### Elastic constant C13, Young's modulus and minimum optical phonon frequency of crystals of space group P6_3/mmc that contain oxygen

This table gives elastic constant C13, Young's modulus and minimum optical phonon frequency for 9 crystals of space group P6_3/mmc that contain oxygen. They were computed in SevenNet at the SevenNet-l3i5 level.

```
crystal    C13 (GPa)  Young's modulus (GPa)  min. optical phonon at Γ (cm⁻¹)
GaInCd2O5      105.3                   82.0                            20.54
YGaO3          141.4                  174.6                            99.49
HgBiO2          60.3                   50.5                          −151.15
Zn2AlInO5      110.9                  141.4                            38.42
LiSmO2          43.3                   65.1                            17.47
Zn2Al2O5       102.4                  158.7                            39.65
GaBiO3         133.9                  122.0                            51.64
Mg2GaInO5       91.8                  135.0                            45.05
GaInCu2O5      121.8                   82.0                            36.04
```

Where the minimum optical phonon frequency is higher, the elastic constant C13 is mostly higher too. Mg2GaInO5 and GaInCu2O5 go against this tendency. The minimum optical phonon frequency of Mg2GaInO5 is higher (45.05 cm⁻¹ against 36.04 cm⁻¹), yet its elastic constant C13 is lower: 91.8 GPa against 121.8 GPa. At 141.4 GPa, the elastic constant C13 of YGaO3 is the highest in the table. The lowest is that of LiSmO2, at 43.3 GPa. The 5 crystals that contain gallium have a mean elastic constant C13 of 118.8 GPa, the others one of 79.2 GPa.

Where the table gives a negative frequency, the mode is imaginary, and the structure in this form is therefore not stable.